**The mean nearest-neighbour distance and density of states near the Fermi level of single layers that contain carbon**

This table collects calculated values of mean nearest-neighbour distance and density of states near the Fermi level for 12 single layers that contain carbon. The calculations used rev-vdW-DF2 as implemented in VASP 6.6.1.

| crystal | mean nearest-neighbour distance (Å) | DOS within 0.2 eV of the Fermi level (states/eV per atom) |
|---|---|---|
| Ge2C3 | 1.81 | 0.12 |
| LiC12 | 1.50 | 0.17 |
| Ge2PbC3 | 1.96 | 0.17 |
| Si4SnPbC4 | 2.03 | 0.18 |
| Si4Ge2SnC3 | 2.04 | 0.18 |
| Si2Pb3C3 | 2.05 | 0.21 |
| Si3SnPbC3 | 2.06 | 0.23 |
| GePbTeC | 2.28 | 0.24 |
| SiSnPbC | 2.21 | 0.25 |
| Nb2CS2 | 2.34 | 0.30 |
| Pb3SeC | 2.66 | 0.45 |
| VInGeC | 2.32 | 0.48 |

As a rule, a larger mean nearest-neighbour distance goes with a higher density of states near the Fermi level, though the rule need not hold for every pair. One exception is Ge2C3. Its mean nearest-neighbour distance of 1.81 Å exceeds the 1.50 Å of LiC12, but its density of states near the Fermi level (0.12 states/eV per atom) is lower than that of LiC12 (0.17 states/eV per atom). Similar mean nearest-neighbour distances need not mean similar densities of states near the Fermi level. For GePbTeC and VInGeC the mean nearest-neighbour distance is 2.28 Å and 2.32 Å, while the density of states near the Fermi level is 0.24 states/eV per atom and 0.48 states/eV per atom. Among these crystals, VInGeC reaches the highest density of states near the Fermi level. The crystal with the lowest density of states near the Fermi level is Ge2C3.